The table below lists band gaps for 12 crystals that contain oxygen, calculated with RPBE in Quantum ESPRESSO. Before these calculations, the structures were relaxed with r2SCAN, which is not the method used here. The mean atomic mass requires no calculation of the kind described here. It is fixed by the formula.

| crystal | structure | mean atomic mass (u) | band gap (eV) |
|---|---|---|---|
| ScInSi2O7 | C2 | 29.81 | 3.9 |
| LaGeNO2 | Pmma | 51.51 | 0.0 |
| LaTiNO2 | Pmma | 46.56 | 0.9 |
| Sc2AlInSi4O14 | C2 | 25.82 | 4.1 |
| Zr3SiO8 | Immm | 35.81 | 2.6 |
| KLiTaNbO6 | R3 | 41.59 | 3.0 |
| Ca4Bi2O | I4/mmm | 84.90 | 0.9 |
| SiSn3O8 | Immm | 42.68 | 1.6 |
| Sr2ZrTiO6 | P4mm | 41.03 | 2.6 |
| NaLaHfTiO6 | F-43m | 48.43 | 2.5 |
| CsLaNb2O7 | P4/mmm | 51.78 | 1.7 |
| ScAlSi2O7 | C2 | 21.83 | 4.7 |

- The largest band gap in the table is that of ScAlSi2O7, at 4.7 eV, and the smallest is that of LaGeNO2, at 0.0 eV.
- As a tendency, the crystals whose mean atomic mass is higher show a smaller band gap.
- One departure from this concerns CsLaNb2O7 and LaTiNO2. Although the mean atomic mass of CsLaNb2O7 is higher, at 51.78 u against 46.56 u, its band gap is larger, at 1.7 eV against 0.9 eV.
- Another exception is found for NaLaHfTiO6 and SiSn3O8. Although NaLaHfTiO6 has the higher mean atomic mass (48.43 u, against 42.68 u for SiSn3O8), its band gap of 2.5 eV is larger than that of SiSn3O8, which is 1.6 eV.
- Of the crystals listed, 3 contain scandium. Their mean band gap is 4.2 eV, while that of the others is 1.8 eV.